Summary of change in volume per atom and distance to the site's neighbours across hafnium-doped crystals that contain phosphorus

Below are change in volume per atom and distance to the site's neighbours of 7 hafnium-doped crystals that contain phosphorus. All values come from PBEsol calculations run in the unnamed code.

```
crystal   crystal structure                      defect  change in volume (%)  mean distance to neighbours (Å)
GaP             zinc blende  Hf-doped, cell of 32 atoms                 1.624                           2.4812
Ga5In2P7               Imm2  Hf-doped, cell of 28 atoms                -0.085                           2.4820
MoP                 WC type  Hf-doped, cell of 36 atoms                 1.158                           2.5037
TaP                  I4_1md  Hf-doped, cell of 36 atoms                 0.567                           2.5519
TaNbP2                   Cm  Hf-doped, cell of 36 atoms                 0.651                           2.5573
YP5                  P2_1/m  Hf-doped, cell of 36 atoms                -2.386                           2.7767
Lu4Sb3P               Pm-3m  Hf-doped, cell of 32 atoms                -1.025                           2.8826
```

Of all entries, Hf-doped GaP has the largest change in volume per atom at 1.624 %, while Hf-doped YP5 has the smallest at -2.386 %. As a rule, though not without exceptions, a crystal with a larger distance to the site's neighbours has a smaller change in volume per atom. The comparison between Hf-doped TaNbP2 and Hf-doped Ga5In2P7 breaks the pattern. The distance to the site's neighbours is 2.5573 Å for Hf-doped TaNbP2 and 2.4820 Å for Hf-doped Ga5In2P7, but the change in volume per atom of Hf-doped TaNbP2, 0.651 %, is larger than the -0.085 % found for Hf-doped Ga5In2P7. A similar distance to the site's neighbours does not ensure a similar change in volume per atom: Hf-doped GaP and Hf-doped Ga5In2P7 have 2.4812 Å and 2.4820 Å, yet 1.624 % and -0.085 %.